## A table of band gap and shortest interatomic distance for crystals that contain chlorine

Below are calculated values of the band gap and shortest interatomic distance for 7 crystals that contain chlorine, obtained with PBEsol in the unnamed code. The mean atomic mass needs no calculation, as it follows from the formula alone.

| crystal | band gap (eV) | mean atomic mass (u) | shortest distance (Å) |
|---|---|---|---|
| CaCl2 (Pnnm) | 5.4 | 37.0 | 2.72 |
| LuCl3 (R-3c) | 4.6 | 70.3 | 2.57 |
| LiScTl2Cl6 (Fm-3m) | 3.7 | 67.3 | 2.46 |
| ZrCl4 (P2/c) | 3.7 | 46.6 | 2.32 |
| TlCl (rock salt) | 2.1 | 119.9 | 3.17 |
| CsGeCl3 (R3m) | 1.3 | 62.4 | 2.42 |
| NaCl3 (Pm-3n) | 0.0 | 32.3 | 2.70 |

Of all the crystals listed, TlCl has the largest shortest interatomic distance (3.17 Å) and ZrCl4 the smallest (2.32 Å). No consistent trend links the mean atomic mass to the shortest interatomic distance in these data.